For 6 elemental crystals, the table shows density of states near the Fermi level, minimum optical phonon frequency, Fermi velocity and maximum zone-centre phonon frequency without LO shift. These are results of WC calculations run in SIESTA.

```
crystal  structure  DOS within 0.2 eV of the Fermi level (states/eV per atom)  min. optical phonon at Γ (cm⁻¹)  mean Fermi velocity (×10⁵ m/s)  max. phonon at Γ, no LO shift (cm⁻¹)
In        P6_3/mmc                                                        0.4                            14.74                          12.055                                 117.8
Sn        I4_1/amd                                                        0.5                            47.96                          12.938                                 136.9
Ti             hcp                                                        1.1                           119.48                           2.775                                 192.9
Sc             hcp                                                        1.9                           133.61                           2.478                                 231.8
Al        P6_3/mmc                                                        0.4                            83.62                          12.607                                 326.1
Li             hcp                                                        0.5                           137.81                           7.986                                 331.5
```

On the whole, the Fermi velocity is lower where the density of states near the Fermi level is higher. Not every pair follows the tendency. Sn has a higher density of states near the Fermi level than In (0.5 states/eV per atom and 0.4 states/eV per atom), but its Fermi velocity is higher (12.938 ×10⁵ m/s and 12.055 ×10⁵ m/s).